**Computed volume per atom, band gap and density for crystals of three elements**

We calculate the volume per atom, band gap and density of 10 crystals of three elements with r2SCAN, using VASP 6.6.1, and collect the values in the table below.

| crystal | structure | volume per atom (Å³) | band gap (eV) | density (g/cm³) |
|---|---|---|---|---|
| Na3SF | Pm-3m | 27.3 | 3.18 | 1.5 |
| Al3InSb4 | I-42m | 30.8 | 1.30 | 4.6 |
| Al2SbP | P-4m2 | 24.7 | 0.96 | 3.5 |
| GaB3As4 | P-43m | 15.8 | 0.72 | 5.3 |
| CsSnBr3 | cubic perovskite | 39.9 | 0.69 | 4.1 |
| Ga2SbP | P3m1 | 24.4 | 0.00 | 5.0 |
| YWH2 | R-3m | 11.4 | 0.00 | 10.0 |
| InB3As4 | Amm2 | 17.3 | 0.00 | 5.4 |
| HfMoC2 | P4/mmm | 11.3 | 0.00 | 11.0 |
| Zn2SeS | P4/mmm | 17.5 | 0.00 | 5.7 |

In general, the density falls as the band gap rises, although not in every case. Al3InSb4 departs from this tendency: its band gap is larger than that of Al2SbP (1.30 eV against 0.96 eV), yet its density is higher (4.6 g/cm³ against 3.5 g/cm³).